### Computed mean nearest-neighbour distance and net spin moment per atom for films that contain strontium

The table we put together listed the mean nearest-neighbour distance and net spin moment per atom of 7 films that contain strontium, all calculated with PBEsol in VASP.

```
crystal,crystal structure,film,mean nearest-neighbour distance (Å),net moment per atom (μB)
SrCo2As2(101),I4/mmm,11.1 Å,2.421,0.00
Sr2VO4(001),I4/mmm,6.3 Å,2.121,0.11
SrNiO2(001),Cmcm,7.4 Å,2.006,0.25
SrFe2As2(101),I4/mmm,11.1 Å,2.443,0.34
Sr3Mn2O5(001),–,"13 Å, Mn at the surface",2.268,1.00
Sr2EuS3(001),–,"9 Å, Sr at the surface",2.857,1.16
SrEuAsI(11-20),R3m,8.9 Å,3.000,1.75
```

As a tendency rather than a strict rule, the crystals with the larger mean nearest-neighbour distances also had the larger net spin moments per atom. SrCo2As2(101) and SrNiO2(001) were among the cases that broke the trend. With 2.421 Å, SrCo2As2(101) had a mean nearest-neighbour distance that was larger than the 2.006 Å of SrNiO2(001), and still its net spin moment per atom of 0.00 μB was smaller than the 0.25 μB of SrNiO2(001). Of all the crystals, SrEuAsI(11-20) had the largest mean nearest-neighbour distance, 3.000 Å, and SrNiO2(001) had the smallest mean nearest-neighbour distance, 2.006 Å.